The following density, volume per atom and minimum direct gap of 11 crystals of space group P2/m that contain oxygen were calculated with VASP at the PBEsol level. Unlike the other columns, the mean atomic mass follows directly from the formula.

```
crystal    density (g/cm³)  volume per atom (Å³)  mean atomic mass (u)  minimum direct gap (eV)
Ti3SiO8               4.26                 9.733                  25.0                      1.5
Mg4ZrSnO8             4.58                11.278                  31.1                      3.5
Zr3SiO8               5.16                11.522                  35.8                      2.6
HfTi3O8               5.75                10.838                  37.5                      2.0
ZrGe2SnO8             6.10                10.963                  40.3                      1.3
KLaZrTiO6             5.33                12.863                  41.3                      2.4
AlInCu2O4             5.88                11.749                  41.6                      1.2
HfZn4SnO8             7.02                11.609                  49.1                      1.7
Cd4SiSnO8             7.25                11.850                  51.7                      0.7
Hf3SiO8               8.53                11.219                  57.6                      2.9
Hf3TiO8               8.32                11.835                  59.3                      2.4
```

- Mg4ZrSnO8 has the largest minimum direct gap in the table (3.5 eV), and Cd4SiSnO8 has the smallest minimum direct gap (0.7 eV).
- Sorting by minimum direct gap does not bring the densities into any clear order.
- The series Ti3SiO8 1.5 eV, Zr3SiO8 2.6 eV, Hf3SiO8 2.9 eV replaces one element by the next in its group, and the minimum direct gap increases each time.